The table lists 11 germanium-doped crystals that contain phosphorus with their distance to the site's neighbours and substitution energy. All values were calculated with PBEsol in VASP.

```
crystal     crystal structure                      defect  mean distance to neighbours (Å)  substitution energy (eV)
Al6AsP5                    Cm  Ge-doped, cell of 36 atoms                           2.4411                     2.368
Al2PN                    P3m1  Ge-doped, cell of 36 atoms                           2.3687                     2.056
Al4InAs2P3               Imm2  Ge-doped, cell of 30 atoms                           2.4192                     1.806
AlIn4P5                   I-4  Ge-doped, cell of 30 atoms                           2.5756                     1.609
GaP               zinc blende  Ge-doped, cell of 32 atoms                           2.3808                     1.542
CaZn2P2                 P-3m1  Ge-doped, cell of 30 atoms                           2.4693                     1.540
AlGaPN                   P3m1  Ge-doped, cell of 36 atoms                           2.1040                     1.285
Sr3P4                    Fdd2  Ge-doped, cell of 28 atoms                           2.3688                     1.118
Al3In2AsP4                R3m  Ge-doped, cell of 40 atoms                           2.3794                     1.021
GaIn2P3                  P3m1  Ge-doped, cell of 24 atoms                           2.3930                     0.929
In3P2N                     Pm  Ge-doped, cell of 24 atoms                           2.5770                     0.685
```

The highest substitution energy belongs to Ge-doped Al6AsP5, at 2.368 eV. The lowest belongs to Ge-doped In3P2N, at 0.685 eV. No clear link between the substitution energy and the distance to the site's neighbours appears in these results. Of the crystals in the table, 6 contain aluminium. They average 1.691 eV in substitution energy. The remaining crystals average 1.163 eV.

All defects here are neutral. The energies refer to exchange of atoms with the pure elements.